# Calculated defect formation energy and outward shift of the neighbours of point defects in crystals that contain hafnium

We calculated the defect formation energy and outward shift of the neighbours of 7 point defects in crystals that contain hafnium with SevenNet-l3i5+D3(BJ) as implemented in SevenNet, and the values are collected in the table.

```
crystal	crystal structure	defect	defect formation energy (eV)	mean outward shift of neighbours (Å)
HfO2	I4_1/amd	O vacancy, cell of 29 atoms	6.95	-0.02
HfSiO4	I4_1/amd	Si-on-Hf antisite, cell of 36 atoms	6.99	-0.05
ZrHf2GeO8	I-42m	O vacancy (3-fold site), cell of 23 atoms	6.43	0.00
Hf3TiSe8	P2/m	Se vacancy (site 2 of 4), cell of 23 atoms	3.29	0.10
Cs2HfF6	P-3m1	Cs vacancy, cell of 26 atoms	5.21	0.06
ZrHf3Se3S5	Cm	Zr-on-Hf antisite (next to 5 S and 1 Se), cell of 24 atoms	0.20	0.02
ZrHfSe3S	P3m1	S vacancy, cell of 23 atoms	3.50	0.13
```

The highest defect formation energy in the set belonged to the Si-on-Hf antisite in HfSiO4, at 6.99 eV, while the Zr-on-Hf antisite in ZrHf3Se3S5 had the lowest defect formation energy, at 0.20 eV. The outward shift of the neighbours tended to be smaller where the defect formation energy was higher, with some exceptions. For the S vacancy in ZrHfSe3S and the Zr-on-Hf antisite in ZrHf3Se3S5, the relation was reversed: the S vacancy in ZrHfSe3S had the higher defect formation energy (3.50 eV, compared with 0.20 eV), yet its outward shift of the neighbours (0.13 Å) was larger than that of the Zr-on-Hf antisite in ZrHf3Se3S5 (0.02 Å). Grouping the crystals showed that the 3 that contain selenium had an average defect formation energy of 2.33 eV, while the remaining ones had an average of 6.39 eV. Only neutral defects were considered, with energies referenced to exchange of atoms with the pure elements.